Calculated transverse speed of sound, longitudinal speed of sound and density of states near the Fermi level are given for 9 crystals that contain vanadium. The calculations were done with HSE06 in the unnamed code. The mean atomic mass was not calculated here. It is given by the chemical formula alone.

```
crystal,structure,transverse speed of sound (km/s),longitudinal speed of sound (km/s),mean atomic mass (u),DOS within 0.2 eV of the Fermi level (states/eV per atom)
NbVMo2,F-43m,2.24,5.77,84,0.654
VMo,CsCl type,2.25,5.98,73,0.550
V2Co,I4/mcm,2.66,6.46,54,0.697
VCrNi8,P4/m,3.11,6.25,57,0.566
V2In,I4/mmm,3.55,6.03,72,0.445
VRu3,Cu3Au type,3.87,6.99,89,0.853
Ta2VN3,R32,4.61,7.58,76,0.025
TaV3C4,Pm-3m,5.48,8.96,48,0.406
Ti2VC3,P-3m1,6.54,10.64,30,0.251
```

When the crystals are compared, a higher transverse speed of sound is usually matched by a higher longitudinal speed of sound. V2In is an exception. Its transverse speed of sound is higher than that of V2Co (3.55 km/s against 2.66 km/s). Yet its longitudinal speed of sound, 6.03 km/s, is lower than that of V2Co, 6.46 km/s. At the top of the range in longitudinal speed of sound stands Ti2VC3, with 10.64 km/s. At the bottom stands NbVMo2, with 5.77 km/s.